This table holds calculated values, not measured ones: the elastic constant C12 and maximum zone-centre phonon frequency without LO shift of 13 crystals of space group I-4 that contain oxygen, obtained with MACE-MPA-0 in MACE.

| crystal | C12 (GPa) | max. phonon at Γ, no LO shift (cm⁻¹) |
|---|---|---|
| ZrHfGeSnO8 | 227.30 | 708.1 |
| ScHf2TaO8 | 132.22 | 788.3 |
| ZrHfVGeO8 | 186.66 | 741.9 |
| MgZn4O5 | 96.05 | 506.7 |
| LaScNb2O8 | 126.27 | 765.2 |
| ZrHfNbGeO8 | 149.37 | 666.6 |
| YV2BiO8 | 111.74 | 800.2 |
| B2AsPO8 | 5.66 | 1106.9 |
| LaHf2TaO8 | 102.17 | 784.4 |
| ScPO4 | -9.92 | 1044.2 |
| BPO4 | -45.28 | 1086.9 |
| YNbGe2O8 | 153.96 | 731.6 |
| Zn4SiGeO8 | 105.33 | 836.0 |

I find the highest elastic constant C12 for ZrHfGeSnO8, 227.30 GPa, and the lowest for BPO4, -45.28 GPa. A higher elastic constant C12 usually goes with a lower maximum zone-centre phonon frequency without LO shift here.

Compare ScHf2TaO8 with MgZn4O5. Although ScHf2TaO8 has the higher elastic constant C12, 132.22 GPa against 96.05 GPa, its maximum zone-centre phonon frequency without LO shift of 788.3 cm⁻¹ is higher than that of MgZn4O5, 506.7 cm⁻¹. Averaged over the 3 crystals that contain phosphorus, the elastic constant C12 is -16.51 GPa, compared with 139.11 GPa for the remaining crystals.